The table below lists the shear modulus, bulk modulus, mean nearest-neighbour distance and minimum optical phonon frequency of 11 crystals of three elements, calculated with PBE in the unnamed code.

```
crystal   structure  shear modulus (GPa)  bulk modulus (GPa)  mean nearest-neighbour distance (Å)  min. optical phonon at Γ (cm⁻¹)
TiNb2N3        C2/m               154.90              296.03                                 2.14                             −103
InAu3O2        Pmma                 4.76               51.39                                 2.12                               15
SrAg2Hg        Cmcm                13.74               44.34                                 2.99                               40
GaInSb2       P-4m2                22.78               40.19                                 2.75                               44
GaAlSb2       P-4m2                29.18               47.16                                 2.69                               59
TaTeO          Cmmm                59.06              131.54                                 2.32                               60
GeSn2C        P-4m2                36.61               68.61                                 2.38                               70
KYS2           R-3m                27.84               43.21                                 2.88                               99
Na2CdSi       F-43m                14.83               32.75                                 3.02                              126
Ga3In2N5         C2                77.84              149.13                                 2.01                              135
TiTaN2         Imm2               191.99              290.90                                 2.17                              140
```

The mean nearest-neighbour distance ranges from 2.01 Å for Ga3In2N5 to 3.02 Å for Na2CdSi. Crystals with a higher bulk modulus tend to have a smaller mean nearest-neighbour distance, though the trend is not strict. Not every pair follows it, however. For TiNb2N3 the bulk modulus is 296.03 GPa and for Ga3In2N5 it is 149.13 GPa, so TiNb2N3 has the higher bulk modulus, but its mean nearest-neighbour distance of 2.14 Å is larger than the 2.01 Å found for Ga3In2N5. The negative frequencies in the table should be read as imaginary ones. They show that the structure, in the form considered here, is not stable.